### Table of lattice parameter a and transverse speed of sound: crystals with the Heusler structure

Below are lattice parameter a and transverse speed of sound for 10 crystals with the Heusler structure. The values come from SevenNet-l3i5 calculations run in SevenNet.

| crystal | a (Å) | transverse speed of sound (km/s) |
|---|---|---|
| YInCu2 | 6.65 | 1.87 |
| Hf2NiRu | 6.45 | 1.50 |
| TaAgRu2 | 6.34 | 1.72 |
| ZrAlCu2 | 6.24 | 2.05 |
| FeRu2Sn | 6.18 | 2.13 |
| MgNi2Sn | 6.16 | 1.73 |
| AlRu2Mo | 6.12 | 2.60 |
| TiAlRu2 | 6.10 | 2.43 |
| TaAlFe2 | 5.91 | 2.67 |
| AlFe2Mo | 5.85 | 2.62 |

The transverse speed of sound ranges from 1.50 km/s for Hf2NiRu to 2.67 km/s for TaAlFe2. As a rule, where the lattice parameter a is larger, the transverse speed of sound is lower.

YInCu2 and TaAgRu2 go against this. YInCu2 has the larger lattice parameter a (6.65 Å against 6.34 Å), yet its transverse speed of sound is higher: 1.87 km/s against 1.72 km/s. Likewise, ZrAlCu2 does not follow the rule when set against MgNi2Sn. Its lattice parameter a is larger (6.24 Å against 6.16 Å), but its transverse speed of sound is higher (2.05 km/s against 1.73 km/s). Mean transverse speed of sound: 2.47 km/s for the 5 crystals that contain aluminium, 1.79 km/s for the others.